Point defects in crystals that contain strontium: change in volume per atom and distance to the site's neighbours

Below are the change in volume per atom and distance to the site's neighbours of 12 point defects in crystals that contain strontium, all calculated in MACE 0.3.16 at the MACE-MPA-0+D3(BJ) level.

| crystal | crystal structure | defect | change in volume (%) | mean distance to neighbours (Å) |
|---|---|---|---|---|
| SrSe | I4/mmm | K-doped, +3% biaxial strain in the (001) plane, cell of 32 atoms | 0.6 | 3.25 |
| BaSr2P2O8 | R-3m | Pb-doped, cell of 26 atoms | 1.1 | 2.75 |
| SrCa2F6 | I4/mmm | 25% In | 1.3 | 2.46 |
| Sr2In2O5 | Ima2 | P-doped, cell of 36 atoms | 2.8 | 2.45 |
| SrZrO3 | Pnma | 4.17% P | 2.6 | 2.39 |
| Sr3LiSbO6 | R-3c | Mn-doped, cell of 44 atoms | 1.4 | 2.26 |
| SrBi2O6 | P-31m | N-doped, cell of 27 atoms | 0.1 | 2.20 |
| Sr2Hf7O16 | R-3 | Sc-doped, cell of 25 atoms | 0.5 | 2.13 |
| BaSrZr2O6 | I-42m | Nb-doped, cell of 40 atoms | -0.8 | 2.04 |
| SrTiO3 | P4/mmm | 25% V, +1.5% biaxial strain in the (001) plane | -0.5 | 1.95 |
| Ba3SrNb2O9 | P-3m1 | Ti-doped, cell of 30 atoms | -1.7 | 1.85 |
| SrWO4 | I4_1/a | 6.25% N | -0.2 | 1.82 |

Broadly, change in volume per atom and distance to the site's neighbours rise together, so a larger change in volume per atom usually means a larger distance to the site's neighbours. SrZrO3 with 4.17% P goes against this: its change in volume per atom is larger than that of K-doped SrSe (2.6 % against 0.6 %), yet its distance to the site's neighbours is smaller (2.39 Å against 3.25 Å). P-doped Sr2In2O5 and Pb-doped BaSr2P2O8 form one more exception, as P-doped Sr2In2O5 has the larger change in volume per atom of the two (2.8 % and 1.1 %) but a smaller distance to the site's neighbours (2.45 Å and 2.75 Å). The distance to the site's neighbours is largest for K-doped SrSe, at 3.25 Å, and smallest for SrWO4 with 6.25% N, at 1.82 Å.